**Band gaps, calculated for crystals that contain germanium**

Using PBEsol in Quantum ESPRESSO 7.5, the band gaps were calculated for 12 crystals that contain germanium, and the results are tabulated below. The crystal structures had been relaxed beforehand with PBE. The mean atomic mass is fixed by the formula and does not depend on the calculations.

```
crystal      structure  mean atomic mass (u)  band gap (eV)
HfSiGe2O8           P3                 39.99           3.58
Si4GeC5           P3m1                 24.50           1.37
GeSnC2             R3m                 53.84           1.17
ZrHfGe2S8           P2                 55.95           1.12
Si2Ge             P3m1                 42.93           0.48
Si2Ge            I-4m2                 42.93           0.47
SiGe              R-3m                 50.36           0.32
TiTaSiGe          Pmmm                 82.38           0.00
Ge3Sb4           Fd-3m                100.70           0.00
TiCoGe           P-62m                 59.81           0.00
HfTiGe2         Pmn2_1                 92.90           0.00
CoPd3Si2Ge2         Pm                 72.45           0.00
```

On the whole, the band gap falls as the mean atomic mass rises. Compare GeSnC2 with Si2Ge (I-4m2): the mean atomic mass is 53.84 u against 42.93 u, so higher for GeSnC2, while the band gap of GeSnC2 is larger, 1.17 eV against 0.47 eV. The mean band gap is 1.57 eV over the 3 crystals that contain hafnium and 0.42 eV over the remainder. PBEsol tends to give band gaps below the measured values.